Crystals that contain arsenic and their elastic constant C12, Debye temperature and effective electron mass

Each row is one of 12 crystals that contain arsenic, and the columns give its elastic constant C12, Debye temperature and effective electron mass as calculated with r2SCAN using the unnamed code. Not all of these crystals may be possible to make, and calculations of this kind cannot decide that. Some exist only on paper.

```
crystal      structure  C12 (GPa)  elastic Debye temperature (K)  electron mass (mₑ)
Al3SbAs2          P3m1       39.8                          360.6                0.33
Al3AsP2           P3m1       52.9                          498.4                0.32
AlGaBAs3          P3m1       44.7                          421.0                0.12
LiGa3As2Se2      P-4m2       16.0                          290.1                0.11
GaAlAs2           P3m1       48.0                          369.8                0.10
AlInAs2          I-42d       50.1                          311.6                0.08
Al2GaSbAs2        P3m1       37.4                          340.9                0.08
In3AsP2          I-4m2       28.3                          282.9                0.05
Ga3CuAs2Se2      P-4m2       27.6                          314.4                0.05
Ga5InAs6          P3m1       43.5                          324.7                0.04
In2AsP           P-4m2       27.7                          273.6                0.04
AlGa2In3As6       P3m1       42.8                          290.5                0.04
```

Where the elastic constant C12 is higher, the Debye temperature is usually higher too. Al3SbAs2 and AlInAs2 break the rule: AlInAs2 has a higher elastic constant C12 (50.1 GPa against 39.8 GPa) and still a lower Debye temperature (311.6 K against 360.6 K). The 7 crystals that contain aluminium have a mean elastic constant C12 of 45.1 GPa, the others one of 28.6 GPa.